**Calculated elastic constant C13, elastic constant C33 and elastic constant C12 of crystals of space group P-3m1**

For 8 crystals of space group P-3m1, the elastic constant C13, elastic constant C33 and elastic constant C12 were calculated with MACE-MPA-0 using MACE, and the results are collected in the following table.

```
crystal     C13 (GPa)  C33 (GPa)  C12 (GPa)
CsNaI2              7       24.7        7.4
Sr2CaTe3           23       55.3       18.3
In2AuSb3           37       55.2       36.6
Ba3Nb2PbO9         65      128.8       63.4
Ca2ZnO3            71      242.2      102.9
YScV2O6           115      217.8      147.4
Th2ZrO6           166      303.3      143.1
HfNb2CN2          203      386.8      185.7
```

At one end of the range lies HfNb2CN2, with an elastic constant C33 of 386.8 GPa. At the other lies CsNaI2, with 24.7 GPa. A tendency can be seen for the elastic constant C33 to be higher in crystals whose elastic constant C13 is higher. An exception to the tendency is found in In2AuSb3 and Sr2CaTe3, where the elastic constant C13 is higher for In2AuSb3 (37 GPa versus 23 GPa) while the elastic constant C33 of In2AuSb3 is lower (55.2 GPa versus 55.3 GPa).